This table holds calculated values for 13 crystals of three elements. It gives their elastic constant C44 and density. PET-OMAD-S in UPET was used.

```
crystal,C44 (GPa),density (g/cm³)
InCuTe2 (I-42d),25.79,6.051
HfPbO3 (cubic perovskite),67.61,10.380
AlIn4P5 (I-4),42.53,4.384
MgSnAs2 (P3m1),15.43,4.402
La6MgGa (P4/mmm),13.95,6.391
ZrNbB4 (P6/mmm),229.58,6.598
Na3SbS3 (R3c),17.30,3.028
ZrTiTa12 (R-3),22.12,15.399
HfSi5N8 (F-43m),190.30,5.566
Nb2PbO6 (P-31m),34.94,6.322
Si2Ge3C (P3m1),47.57,4.413
Ga6PN5 (P3m1),73.97,5.718
B3P2N (P3m1),147.32,3.096
```

The elastic constant C44 varies without a clear pattern as the density changes. The density ranges from 3.028 g/cm³ for Na3SbS3 to 15.399 g/cm³ for ZrTiTa12.